### Computed values for point defects in crystals that contain carbon: distance to the site's neighbours and change in volume per atom

Below are the distance to the site's neighbours and change in volume per atom of 9 point defects in crystals that contain carbon. None of these numbers comes from experiment. They were all calculated in VASP at the PBE level.

```
crystal    crystal structure                      defect  mean distance to neighbours (Å)  change in volume (%)
Zr2Hf2WC5               R-3m                     6.67% N                            2.325                -0.434
Hf3TiC4                 Cmmm                    16.7% Nb                            2.282                -1.448
HfTaC2                  R-3m                       25% W                            2.231                -1.030
Si3SnC4                  R3m  Bi-doped, cell of 32 atoms                            2.216                 1.130
TiNbC2                  R-3m   N-doped, cell of 28 atoms                            2.216                -0.331
Si7GeC6                 Imm2                    7.14% In                            2.199                 3.896
Si3GeC4                P-43m  In-doped, cell of 32 atoms                            2.152                 2.141
NbSiC2                  P3m1  Ga-doped, cell of 36 atoms                            2.103                 0.999
Rb2PtC2                P-3m1  Ga-doped, cell of 30 atoms                            1.831                 5.751
```

The distance to the site's neighbours and the change in volume per atom tend to move in opposite directions in this table. A crystal with a larger distance to the site's neighbours will most often have a smaller change in volume per atom. A few may break the pattern. Here is a case that breaks the rule. Si7GeC6 with 7.14% In has a distance to the site's neighbours of 2.199 Å, Ga-doped NbSiC2 one of 2.103 Å. So the distance to the site's neighbours is larger for Si7GeC6 with 7.14% In. Its change in volume per atom is 3.896 %, though, and that is larger than 0.999 % for Ga-doped NbSiC2. A similar distance to the site's neighbours does not mean a similar change in volume per atom. N-doped TiNbC2 and Si7GeC6 with 7.14% In show this. The distance to the site's neighbours is 2.216 Å against 2.199 Å, but the change in volume per atom is -0.331 % against 3.896 %.